Using VASP 6.6.1 and HSE06, we calculated the band gap and maximum atomic spin moment of 9 crystals that contain scandium, and the table that follows lists them for each crystal. Before these calculations, all structures were relaxed with a different method, PBEsol.

| crystal | structure | band gap (eV) | max. spin moment of an atom (μB) |
|---|---|---|---|
| ScCr2CuSe6 | R3 | 0.000 | 3.1 |
| ScMn3S4 | R-3m | 0.000 | 4.4 |
| Sc2CrN2O2 | P-6m2 | 0.000 | 2.1 |
| Sc2TiBiO6 | R3 | 0.963 | 0.5 |
| La2ScFeO6 | R-3 | 1.382 | 2.8 |
| Sc2FeBiO6 | Cm | 3.174 | 4.1 |
| ScFeBi2O6 | R3 | 3.348 | 4.2 |
| LaScFeBiO6 | R3 | 3.359 | 4.2 |
| PrSc3B4O12 | R32 | 5.132 | 1.9 |

As for the maximum atomic spin moment, the two ends of the range are marked by ScMn3S4 with 4.4 μB and by Sc2TiBiO6 with 0.5 μB. A plot of the maximum atomic spin moment against the band gap would show the points scattered without a clear trend. The 4 crystals that contain iron have a mean maximum atomic spin moment of 3.8 μB, while the others average 2.4 μB. Keep in mind that these calculations say nothing about whether every crystal here can be made, and some are known only on paper.